# Crystals that contain ruthenium: Young's modulus, transverse speed of sound and elastic constant C12

This entry covers 13 crystals that contain ruthenium. Their Young's modulus, transverse speed of sound and elastic constant C12 were calculated with MACE-MPA-0, using MACE.

```json
[
  {"crystal": "VRuN2", "structure": "P-6m2", "Young's modulus (GPa)": 298.41, "transverse speed of sound (km/s)": 3.689, "C12 (GPa)": 271.21},
  {"crystal": "TiTa2Ru3", "structure": "P-3m1", "Young's modulus (GPa)": 76.50, "transverse speed of sound (km/s)": 1.439, "C12 (GPa)": 194.21},
  {"crystal": "Ni7Ru", "structure": "Fm-3m", "Young's modulus (GPa)": 253.58, "transverse speed of sound (km/s)": 3.225, "C12 (GPa)": 176.21},
  {"crystal": "GdRu3Si2", "structure": "P6/mmm", "Young's modulus (GPa)": 164.70, "transverse speed of sound (km/s)": 2.658, "C12 (GPa)": 108.30},
  {"crystal": "NiCu3Ru", "structure": "I4mm", "Young's modulus (GPa)": 164.14, "transverse speed of sound (km/s)": 2.538, "C12 (GPa)": 113.38},
  {"crystal": "NiRu2SiGe2", "structure": "P3m1", "Young's modulus (GPa)": 30.29, "transverse speed of sound (km/s)": 1.062, "C12 (GPa)": 207.33},
  {"crystal": "Hf2RuC", "structure": "P6_3/mmc", "Young's modulus (GPa)": 192.48, "transverse speed of sound (km/s)": 2.395, "C12 (GPa)": 100.46},
  {"crystal": "HfRuSi", "structure": "half-Heusler", "Young's modulus (GPa)": 126.93, "transverse speed of sound (km/s)": 2.240, "C12 (GPa)": 110.24},
  {"crystal": "Sc3AuRu2", "structure": "P4/mmm", "Young's modulus (GPa)": 142.78, "transverse speed of sound (km/s)": 2.554, "C12 (GPa)": 66.82},
  {"crystal": "TaCo3Ru3Mo", "structure": "P4mm", "Young's modulus (GPa)": 304.33, "transverse speed of sound (km/s)": 3.159, "C12 (GPa)": 184.71},
  {"crystal": "AlAgRhRu", "structure": "F-43m", "Young's modulus (GPa)": 137.53, "transverse speed of sound (km/s)": 2.315, "C12 (GPa)": 137.16},
  {"crystal": "TaVRuW", "structure": "F-43m", "Young's modulus (GPa)": 256.97, "transverse speed of sound (km/s)": 2.609, "C12 (GPa)": 222.61},
  {"crystal": "Ru4Si3Ge", "structure": "R3", "Young's modulus (GPa)": 266.25, "transverse speed of sound (km/s)": 3.533, "C12 (GPa)": 110.70}
]
```

A higher transverse speed of sound usually goes with a higher Young's modulus here. This is a tendency, not a strict rule. Sc3AuRu2 and Hf2RuC do not fit the tendency. The transverse speed of sound is 2.554 km/s for Sc3AuRu2 and 2.395 km/s for Hf2RuC. The Young's modulus is 142.78 GPa for Sc3AuRu2 and 192.48 GPa for Hf2RuC, so the Young's modulus of Sc3AuRu2 is lower. Likewise, Ru4Si3Ge has a higher transverse speed of sound than TaCo3Ru3Mo, at 3.533 km/s compared with 3.159 km/s. Its Young's modulus of 266.25 GPa is nevertheless lower than the 304.33 GPa of TaCo3Ru3Mo. The transverse speed of sound ranges from 1.062 km/s for NiRu2SiGe2 to 3.689 km/s for VRuN2.